For 12 crystals that contain gallium, we report the density, volume per atom and elastic constant C11 as obtained from calculations with PBE, run in VASP 6.6.1.

```
crystal,density (g/cm³),volume per atom (Å³),C11 (GPa)
Al4GaP5 (I-4m2),2.6,20.864,155
Al5GaN6 (R3),3.7,10.818,365
GaBP2 (P-4m2),3.7,15.905,223
LiGa2 (fluorite),4.5,17.893,42
Ga2AsP (R3m),4.6,22.274,136
NaGa2Cd (Heusler),5.3,21.359,36
MgGa4CdO8 (F-43m),5.6,11.420,204
YGa3 (Cu3Au type),6.3,19.630,117
GaTlTe2 (I4/mcm),6.8,32.348,31
GaN (rock salt),7.1,9.754,313
GaNi3 (Cu3Au type),8.9,11.517,236
GaIr2Sb (P-6m2),13.0,18.353,201
```

The elastic constant C11 ranges from 31 GPa for GaTlTe2 up to 365 GPa for Al5GaN6. The volumes per atom and elastic constants C11 in the table broadly move in opposite directions, so that a crystal with a larger volume per atom usually has a lower elastic constant C11. One departure from this trend is Al4GaP5: its volume per atom of 20.864 Å³ is larger than that of LiGa2 (17.893 Å³), yet its elastic constant C11, 155 GPa, is higher than the 42 GPa of LiGa2.